# Computed volume per atom and density of selected crystals of space group P3m1

The following entries cover 11 crystals of space group P3m1. Their volume per atom and density are calculated values, obtained with MACE-MPA-0 in MACE. Mean atomic masses are derived from the formulae, not from the calculations.

```
crystal	volume per atom (Å³)	density (g/cm³)	mean atomic mass (u)
Mg8Se3S5	24.745	2.5	36.98
HfTi3O8	26.316	2.4	37.51
MgMnCdO3	14.459	4.6	39.94
CdSiSeC	19.879	4.8	57.87
Co3Ni4Cu	11.058	8.9	59.39
Co6Ni5Rh	11.314	9.2	62.50
NaPTeSe	31.425	3.4	65.13
GaCuSe2	22.886	5.3	72.80
NbWCN	10.611	11.8	75.69
Al3PtIr	16.093	9.7	93.65
Ga2InSb2As	29.972	5.3	95.45
```

- At one end of the range stands NaPTeSe, with a volume per atom of 31.425 Å³. At the other stands NbWCN, with 10.611 Å³.
- Crystals with a higher density tend to have a smaller volume per atom, although the relation is not strict.
- One exception is GaCuSe2: its density of 5.3 g/cm³ is higher than the 4.6 g/cm³ of MgMnCdO3, but its volume per atom, 22.886 Å³, is larger than that of MgMnCdO3, 14.459 Å³.
- GaCuSe2 takes up more volume per atom than MgMnCdO3, yet it is denser. The explanation is the mean atomic mass, 72.80 u for GaCuSe2 and 39.94 u for MgMnCdO3. Density being mean atomic mass divided by volume per atom, the heavier atoms outweigh the additional volume.
- Crystals that contain selenium, 4 in number, show a mean volume per atom of 24.734 Å³, compared with 17.118 Å³ for the rest.